# Band gap, ionisation energy and electron affinity for sheets that contain chlorine

The table lists band gap, ionisation energy and electron affinity for 13 sheets that contain chlorine, calculated with r2SCAN in GPAW. The calculations use structures relaxed earlier with PBEsol.

```
crystal,band gap (eV),ionisation energy (eV),electron affinity (eV)
ZrHfP2Cl2,1.4,6.068,4.62
IrRuCl6,0.5,6.233,5.78
MnPbI2Cl2,2.9,6.303,3.36
CrBr2Cl,2.3,6.909,4.62
YClO,5.7,7.556,1.87
KBiCl4,3.1,7.663,4.58
LiBiCl4,3.3,7.671,4.39
NaBiCl4,3.2,7.764,4.55
CdHgCl4,3.4,7.997,4.59
TiCdCl6,2.4,8.169,5.77
ZnPbCl6,2.1,8.328,6.19
CaCdCl4,4.9,8.401,3.52
LuCl3,5.9,8.597,2.73
```

Band gap: maximum 5.9 eV (LuCl3), minimum 0.5 eV (IrRuCl6). The table shows a tendency toward a smaller electron affinity in crystals with a larger band gap. The tendency does not hold for CdHgCl4 and MnPbI2Cl2. Although the band gap of CdHgCl4 (3.4 eV) is larger than that of MnPbI2Cl2 (2.9 eV), its electron affinity (4.59 eV) is larger than that of MnPbI2Cl2 (3.36 eV).